**Table of band gaps for crystals that contain oxygen**

My calculations with r2SCAN in GPAW gave the band gaps of the 11 crystals that contain oxygen shown in the table. The atomic positions and cell shapes come from a relaxation that I had done before with LDA. The mean atomic mass follows from the formula of each crystal and was not obtained from the calculations.

```
crystal,structure,mean atomic mass (u),band gap (eV)
ZnO,wurtzite,40.7,1.29
NbPb2BiO6,Pmm2,81.2,1.61
GaIn2BiO6,R3,60.4,2.12
ZrGeO3,Amm2,42.4,2.75
AlInO3,R32,38.0,3.41
SrCaO2,R-3m,39.9,3.91
MgTiO3,R-3,24.0,4.16
SrCaHf2O6,Imm2,58.1,4.80
GaPO4,P3_121,27.4,5.61
SiO2,rutile,20.0,6.77
BPO4,P3_121,17.6,8.27
```

There is a rough trend in the table. The crystals with a higher mean atomic mass usually have a smaller band gap. For SrCaHf2O6 and AlInO3, the relation is reversed. The mean atomic mass of SrCaHf2O6 is higher (58.1 u against 38.0 u), but its band gap is larger (4.80 eV against 3.41 eV).